**Calculated layer spacing and electron affinity of sheets that contain tellurium**

Here are 7 sheets that contain tellurium with their layer spacing and electron affinity. Every value comes from a PBE+D3(BJ) calculation run in Quantum ESPRESSO.

```
crystal,form,layer spacing (Å),electron affinity (eV)
InTe,"turned 180°, Te over Te",9.644,3.93
Sb2Te3,"turned 180°, Te over Te",11.149,4.16
InCuTe2,5 layers,5.926,4.18
BiSbTe3,2 layers,10.092,4.33
Sb2Te2Se,3 layers,9.788,4.37
Bi2TeSe2,"turned 180°, Se over Se",10.863,4.72
BiSbTeSe2,2 layers,9.644,4.74
```

Sorting the crystals by electron affinity does not bring any clear order to their layer spacings. Sb2Te3 and InCuTe2 have nearly the same electron affinity, 4.16 eV and 4.18 eV, but clearly different layer spacings: 11.149 Å against 5.926 Å.